Calculated density, mean nearest-neighbour distance and density of states near the Fermi level of crystals that contain ruthenium

All entries in the table come from PBEsol calculations in Quantum ESPRESSO and give the density, mean nearest-neighbour distance and density of states near the Fermi level of 8 crystals that contain ruthenium.

| crystal | structure | density (g/cm³) | mean nearest-neighbour distance (Å) | DOS within 0.2 eV of the Fermi level (states/eV per atom) |
|---|---|---|---|---|
| RuAs | NiAs type | 9.34 | 2.503 | 0.7 |
| Al4NiRhRu2 | R-3m | 7.67 | 2.521 | 0.2 |
| AlRu | CsCl type | 8.07 | 2.577 | 0.8 |
| Al5Rh4Ru | P4/m | 8.21 | 2.554 | 0.2 |
| FeRu3 | P6_3/mmc | 11.93 | 2.555 | 0.9 |
| BaSrRu2O6 | Imm2 | 7.04 | 2.102 | 0.5 |
| LaRu2 | cubic Laves | 10.30 | 2.843 | 1.4 |
| RuMo | P-3m1 | 11.37 | 2.653 | 0.9 |

- A mean density of states near the Fermi level of 0.4 states/eV per atom holds for the 3 crystals that contain aluminium, compared with 0.9 states/eV per atom for the remaining ones.
- In most cases, the higher the density of states near the Fermi level, the larger the mean nearest-neighbour distance.
- The trend does not hold for RuAs and Al5Rh4Ru, among others: RuAs has the higher density of states near the Fermi level of the two (0.7 states/eV per atom against 0.2 states/eV per atom) but a smaller mean nearest-neighbour distance (2.503 Å against 2.554 Å).